Using PET-OMAD-S in UPET 0.3.1, we calculated the bulk modulus and mean nearest-neighbour distance of 12 crystals of space group Fm-3m that contain sodium, and the results are collected in the table below. The mean atomic mass in the table is not a calculated result, but follows directly from each formula.

| crystal | bulk modulus (GPa) | mean atomic mass (u) | mean nearest-neighbour distance (Å) |
|---|---|---|---|
| KNa3 | 6.31 | 27.0 | 3.84 |
| Na3Li | 9.04 | 19.0 | 3.47 |
| NaSbF6 | 20.25 | 32.3 | 1.96 |
| NaAsF6 | 20.59 | 26.5 | 1.85 |
| NaPF6 | 22.41 | 21.0 | 1.71 |
| Cs2NaYF6 | 35.67 | 49.2 | 2.39 |
| Cs2NaInF6 | 37.12 | 51.8 | 2.33 |
| Cs2NaScF6 | 38.25 | 44.8 | 2.28 |
| Rb2NaInF6 | 39.21 | 42.3 | 2.30 |
| K2NaInF6 | 40.56 | 33.0 | 2.28 |
| Rb2NaRhF6 | 42.41 | 41.1 | 2.21 |
| NaTl2RhF6 | 46.95 | 64.9 | 2.21 |

As a loose trend, the bulk modulus is higher in those crystals whose mean atomic mass is higher. One pair that breaks the pattern is Cs2NaYF6 and K2NaInF6. Although Cs2NaYF6 has a higher mean atomic mass (49.2 u, compared with 33.0 u for K2NaInF6), its bulk modulus is lower (35.67 GPa, compared with 40.56 GPa). A mean bulk modulus of 38.96 GPa for the 3 crystals that contain indium compares with 26.88 GPa for all the others.